Results for crystals that contain silicon: effective hole mass, mean nearest-neighbour distance, effective electron mass and formation energy

For 8 crystals that contain silicon we compute the effective hole mass, mean nearest-neighbour distance, effective electron mass and formation energy with PBE in VASP. The table gives the values.

```
crystal	hole mass (mₑ)	mean nearest-neighbour distance (Å)	electron mass (mₑ)	formation energy (eV/atom)
Si2SnCO8 (P3)	2.44	1.5492	0.82	-1.946
Si3Sb4O12 (I-43d)	2.03	1.7298	1.42	-2.032
TiSiO4 (P-42_1m)	1.93	1.8158	2.16	-2.757
SnSiO4 (I4_1md)	1.45	1.8235	0.26	-2.023
ZrSiSn2O6 (Amm2)	0.49	1.8862	0.35	-2.228
Mg2SiSnN4 (P2_1)	1.86	1.9144	0.27	-0.741
Si5Ge (Cmc2_1)	0.28	2.3682	0.25	0.102
TiPtSi (half-Heusler)	0.76	2.5535	0.53	-0.949
```

The effective hole mass and the mean nearest-neighbour distance tend to run in opposite directions: where the effective hole mass is larger, the mean nearest-neighbour distance is usually smaller. Mg2SiSnN4 departs from this tendency. Its effective hole mass is larger than that of SnSiO4 (1.86 mₑ against 1.45 mₑ), but its mean nearest-neighbour distance is larger (1.9144 Å against 1.8235 Å). Whether each crystal can be made lies outside what these calculations show, and some exist only on paper.